This table holds calculated surface energy and work function for 11 films that contain indium. I ran the calculations in Quantum ESPRESSO at the PBE level.

```
crystal         crystal structure    film  surface energy (J/m²)  work function (eV)
In2SbP(11-20)                R-3m   8.0 Å                    0.4                 4.1
InSb(100)                   I-4m2  14.9 Å                    0.3                 4.3
GaIn2Sb2P(010)               Imm2  13.3 Å                    0.4                 4.4
InS(010)                     Pnnm  21.4 Å                    0.8                 4.4
LiIn4Cu(100)                 I422  10.1 Å                    0.5                 3.7
InHg3(100)                   Pmmn   5.7 Å                    0.2                 3.9
InAlSb2(010)                   Cm   8.6 Å                    0.3                 4.3
GaInPt(110)          half-Heusler   4.4 Å                    0.7                 4.1
ScGaInN3(100)              P2_1/m   5.6 Å                    2.1                 5.0
YIn2N3(001)                  Immm  19.9 Å                    1.9                 4.8
GaInN2(11-20)                R-3m   6.3 Å                    1.1                 4.7
```

In most pairs of crystals, the one with the higher surface energy also has the larger work function. One deviation concerns LiIn4Cu(100) and InSb(100): with 0.5 J/m² against 0.3 J/m², LiIn4Cu(100) has the higher surface energy, yet its work function, 3.7 eV, is smaller than the 4.3 eV of InSb(100). Compared with GaIn2Sb2P(010), GaInPt(110) is also out of line. Its surface energy is higher (0.7 J/m² against 0.4 J/m²), whereas its work function is smaller (4.1 eV against 4.4 eV). In this table the largest work function belongs to ScGaInN3(100), with 5.0 eV, and the smallest work function to LiIn4Cu(100), with 3.7 eV.